We consider here 8 crystals of space group Pmc2_1 that contain germanium, whose Debye temperature, Poisson's ratio and lattice parameter b were computed with MACE-MPA-0 in MACE 0.3.16 and are listed in the table that follows.

```
crystal	elastic Debye temperature (K)	Poisson's ratio	b (Å)
NiPdSiGe	375	0.31	6.15
YTaSiGe	370	0.27	5.45
CdCuGeO4	358	0.34	5.65
NiPtSiGe	341	0.32	5.98
YTaGe2	328	0.29	5.46
NiIrGe2	321	0.32	5.99
PdPtSiGe	290	0.34	6.24
PdPtGe2	255	0.35	6.27
```

There is a general tendency for the lattice parameter b to be larger in those crystals whose Poisson's ratio is higher. The tendency does not hold for CdCuGeO4 and NiPdSiGe. Although the Poisson's ratio of CdCuGeO4 is higher (0.34 as against 0.31), its lattice parameter b of 5.65 Å is smaller than the 6.15 Å of NiPdSiGe. No crystal in the table exceeds PdPtGe2 in lattice parameter b (6.27 Å), and none falls below YTaSiGe (5.45 Å).